**Computed mean nearest-neighbour distance and formation energy, crystals that contain tungsten**

I used VASP 6.6.1 with PBE+D3(BJ) to calculate the mean nearest-neighbour distance and formation energy of the 11 crystals that contain tungsten in this table. Unlike the other columns, the mean atomic mass follows directly from the formula.

\begin{tabular}{lrrr}
\hline
crystal & mean nearest-neighbour distance (Å) & mean atomic mass (u) & formation energy (eV/atom) \\
\hline
W2TeSe3 (P3m1) & 2.570 & 122.03 & -0.41 \\
Hf3WS8 (Imm2) & 2.474 & 81.32 & -1.27 \\
TaWSeS3 (Cm) & 2.443 & 89.99 & -0.95 \\
ZrW3Se4S4 (P-6m2) & 2.512 & 90.57 & -0.81 \\
TaNbW2Se4S4 (P-6m2) & 2.501 & 90.47 & -0.87 \\
Ti2WMoS8 (P3m1) & 2.409 & 52.67 & -1.11 \\
Nb2W2Se3S5 (P3m1) & 2.467 & 79.23 & -0.90 \\
W3SnS8 (P-6m2) & 2.450 & 77.23 & -0.68 \\
NbWSn2S8 (P3m1) & 2.517 & 64.22 & -0.57 \\
HfWTeS3 (P3m1) & 2.529 & 97.69 & -0.83 \\
Nb2W2SeS7 (Pm) & 2.430 & 71.41 & -1.00 \\
\hline
\end{tabular}

W2TeSe3 has the highest formation energy in the table, -0.41 eV/atom, and Hf3WS8 has the lowest formation energy, -1.27 eV/atom. On the whole, the mean nearest-neighbour distance is larger where the formation energy is higher.

TaWSeS3 and Hf3WS8 go against this. TaWSeS3 has the higher formation energy of the two, -0.95 eV/atom compared with -1.27 eV/atom, but its mean nearest-neighbour distance, 2.443 Å, is smaller than the 2.474 Å of Hf3WS8. W3SnS8 and TaNbW2Se4S4 also go against the trend: W3SnS8 has the higher formation energy (-0.68 eV/atom against -0.87 eV/atom), yet its mean nearest-neighbour distance is smaller, 2.450 Å against 2.501 Å for TaNbW2Se4S4.